We calculate the minimum optical phonon frequency and formation energy of 7 crystals of space group R3m that contain germanium with MACE-MPA-0 in MACE, and the following table reports the results.

| crystal | min. optical phonon at Γ (cm⁻¹) | formation energy (eV/atom) |
|---|---|---|
| Pt4Si3Ge | −67 | −0.4565 |
| CaSiGe | 146 | −0.4366 |
| HfCoSi2Ge2 | 90 | −0.2962 |
| LiFe6SiGe3 | 79 | −0.1863 |
| Si2Ge5Sn3 | 35 | 0.0736 |
| Si4Ge5Pb | 33 | 0.1103 |
| GeSn2C | 60 | 0.5795 |

GeSn2C shows the highest formation energy in the table (0.5795 eV/atom), while Pt4Si3Ge shows the lowest (−0.4565 eV/atom). The minimum optical phonon frequency does not follow the formation energy in any evident way here. In the table, a negative frequency denotes an imaginary one, and an imaginary frequency indicates that the structure is not stable in this form.